We start from a table of 10 crystals that contain silicon. The columns give the formation energy and density of states near the Fermi level, which were obtained from PBE calculations run in Quantum ESPRESSO. The mean atomic mass needs no calculation of the electronic structure. The formula is enough to give it.

| crystal | structure | formation energy (eV/atom) | mean atomic mass (u) | DOS within 0.2 eV of the Fermi level (states/eV per atom) |
|---|---|---|---|---|
| VCoRuSi6 | P3m1 | -0.27 | 42.16 | 0.519 |
| CoNiSi2 | P4/mmm | -0.32 | 43.45 | 0.562 |
| CoPdRuSi6 | P3m1 | -0.31 | 48.33 | 0.330 |
| TiMoSi2 | Pmn2_1 | -0.52 | 50.00 | 0.509 |
| ZrCoSi2 | P4/mmm | -0.38 | 51.58 | 0.644 |
| Ti2SiGe3 | C2 | -0.44 | 56.95 | 0.369 |
| HfTi3Si2Ge2 | Pm | -0.67 | 65.44 | 0.295 |
| HfTa2Si6 | C222 | -0.49 | 78.77 | 0.214 |
| LaPd2Si2 | I4/mmm | -0.92 | 81.58 | 0.515 |
| Pt2SiGe | P2_1 | -0.41 | 122.72 | 0.228 |

Reading down the formation energy column, VCoRuSi6 has the highest value at -0.27 eV/atom, and LaPd2Si2 has the lowest at -0.92 eV/atom. As a rule, a higher mean atomic mass tends to come with a lower formation energy in this table, though not in every case. A departure from this is found for Pt2SiGe and TiMoSi2. Although the mean atomic mass of Pt2SiGe is higher (122.72 u versus 50.00 u), its formation energy is higher (-0.41 eV/atom versus -0.52 eV/atom). Among the crystals, 4 contain cobalt. Their formation energy averages -0.32 eV/atom, and that of the other crystals averages -0.57 eV/atom.